Table of mean nearest-neighbour distance, formation energy and effective electron mass for crystals of four elements

Below are 8 crystals of four elements. Their mean nearest-neighbour distance, formation energy and effective electron mass come from calculations with PBEsol in GPAW 26.7.0.

\begin{tabular}{lrrr}
\hline
crystal & mean nearest-neighbour distance (Å) & formation energy (eV/atom) & electron mass (mₑ) \\
\hline
MgAg2GeSe4 (I-4) & 2.4680 & -0.42 & 0.1 \\
Zn2GePbO6 (R3) & 1.9606 & -1.35 & 0.2 \\
SrLiAl3P4 (P-43m) & 2.4137 & -0.53 & 0.2 \\
ZrCdAu6Se6 (R3) & 2.5312 & -0.24 & 0.2 \\
SiSn3Se4S4 (P1) & 2.3440 & -0.37 & 0.3 \\
Ba2TiSnO6 (Amm2) & 2.1250 & -2.74 & 0.4 \\
YScInN3 (P3m1) & 2.3024 & -1.23 & 0.5 \\
BaHgCl2F2 (R-3m) & 2.3957 & -1.92 & 0.8 \\
\hline
\end{tabular}

The mean nearest-neighbour distance is largest for ZrCdAu6Se6, at 2.5312 Å. It is smallest for Zn2GePbO6, at 1.9606 Å. In most cases, a higher formation energy goes with a larger mean nearest-neighbour distance. There may be exceptions. The trend does not hold for SiSn3Se4S4 and SrLiAl3P4. SiSn3Se4S4 has a formation energy of -0.37 eV/atom and SrLiAl3P4 one of -0.53 eV/atom. Still, the mean nearest-neighbour distance of SiSn3Se4S4 is smaller: 2.3440 Å against 2.4137 Å.